Crystals that contain aluminium: maximum atomic spin moments

Below are 9 crystals that contain aluminium with their maximum atomic spin moments. We computed them with r2SCAN, using VASP 6.6.1. All crystal structures had been relaxed with PBEsol before these calculations. Mean atomic masses come from the formulas, not from the calculations.

```
crystal       structure  max. spin moment of an atom (μB)  mean atomic mass (u)
Al3CoRh4           P3m1                               1.4                 68.94
VAl2Fe4W         P4/mmm                               0.4                 64.02
AlFeBi2O6            R3                               4.1                 59.68
Mn2AlGaGe2         P4mm                               2.5                 58.64
YMnAl            P4/nmm                               3.3                 56.94
Al3CoNiRh          P4mm                               0.8                 50.25
AlCoCu             Fmmm                               1.5                 49.82
Al8Co3Ni2Cu3       Pmm2                               0.7                 43.79
LaAl2FeO6         Fm-3m                               3.9                 34.47
```

Of all crystals here, AlFeBi2O6 has the largest maximum atomic spin moment (4.1 μB) and VAl2Fe4W the smallest maximum atomic spin moment (0.4 μB). The mean atomic mass and the maximum atomic spin moment show no clear relation in this table. For the 4 crystals that contain cobalt, the maximum atomic spin moment averages 1.1 μB. The remaining crystals average 2.8 μB. AlFeBi2O6 and Mn2AlGaGe2 match closely in mean atomic mass, at 59.68 u and 58.64 u. In maximum atomic spin moment they differ clearly, at 4.1 μB and 2.5 μB.

Not all of these crystals may be possible to make. Some are known only from calculations.